## Survey of oxygen-doped crystals: change in volume per atom and distance to the site's neighbours

Each of the 21 oxygen-doped crystals in the table has its change in volume per atom and distance to the site's neighbours from a calculation with SevenNet-l3i5, run in SevenNet.

```
crystal,crystal structure,defect,change in volume (%),mean distance to neighbours (Å)
SrF2,fluorite,"O-doped, cell of 24 atoms",1.84,2.595
TiN,rock salt,"O-doped, cell of 32 atoms",0.34,2.212
Ca2NCl,P-3m1,"O-doped, cell of 36 atoms",-0.56,2.483
In3As2N,P3m1,"O-doped, cell of 24 atoms",4.94,2.561
Al5GaN6,P3m1,"O-doped, cell of 48 atoms",0.27,1.969
TaNb4CN4,P-6m2,"O-doped, cell of 40 atoms",-0.16,2.282
LaY2N3,P-3m1,"O-doped, cell of 24 atoms",-0.58,2.570
CaCrF4,I4/mcm,"O-doped, cell of 24 atoms",-2.13,1.921
ZrHfTiN3,Imm2,"O-doped, cell of 30 atoms",0.19,2.319
TaN,WC type,"O-doped, cell of 36 atoms",-0.01,2.269
Zr4C3N,R-3m,"O-doped, cell of 32 atoms",-0.04,2.406
Si2GeN4,R3m,"O-doped, cell of 28 atoms",0.69,2.006
TaInS2,P-6m2,"O-doped, cell of 36 atoms",-0.66,2.077
HfTi2N3,P2/m,"O-doped, cell of 24 atoms",0.57,2.259
Ca3PbF8,Cmmm,"O-doped, cell of 24 atoms",-0.69,2.666
HfTiN2,P4/mmm,"O-doped, cell of 32 atoms",0.28,2.279
Al3As2N,I-4m2,"O-doped, cell of 30 atoms",-3.65,2.325
Si3Ge3N8,R3,"O-doped, cell of 28 atoms",0.80,1.913
AlIn2N3,P3m1,"O-doped, cell of 36 atoms",1.05,2.198
MgGeN2,Pna2_1,"O-doped, cell of 32 atoms",1.95,2.119
Al3GaIn2N6,Cm,"O-doped, cell of 36 atoms",0.44,2.076
```

The change in volume per atom does not follow the distance to the site's neighbours in any clear way within this set.